# Calculated in-plane Young's modulus and mean nearest-neighbour distance for sheets that contain sulfur

All values in this table were calculated with CHGNet 0.3.0, using the chgnet package. It covers the in-plane Young's modulus and mean nearest-neighbour distance of 9 sheets that contain sulfur.

| crystal | in-plane Young's modulus (N/m) | mean nearest-neighbour distance (Å) |
|---|---|---|
| ReSeS | 40.55 | 2.4311 |
| Hf3TeSe2S3 | 29.20 | 2.5930 |
| TiTeS | 25.24 | 2.5555 |
| W2Se3S | 70.43 | 2.4848 |
| WSeS | 64.40 | 2.4592 |
| Hf3Te2SeS3 | 28.03 | 2.6236 |
| Bi2S3 | 18.76 | 2.7869 |
| WS2 | 74.85 | 2.4067 |
| GaS | 37.54 | 2.3563 |

The in-plane Young's modulus was highest for WS2 (74.85 N/m) and lowest for Bi2S3 (18.76 N/m). Crystals with a larger mean nearest-neighbour distance generally had a lower in-plane Young's modulus. W2Se3S and GaS went against this trend. W2Se3S had the larger mean nearest-neighbour distance of the two (2.4848 Å against 2.3563 Å), yet its in-plane Young's modulus was higher: 70.43 N/m against 37.54 N/m. The mean in-plane Young's modulus was 69.89 N/m among the 3 crystals that contain tungsten and 29.89 N/m among the rest.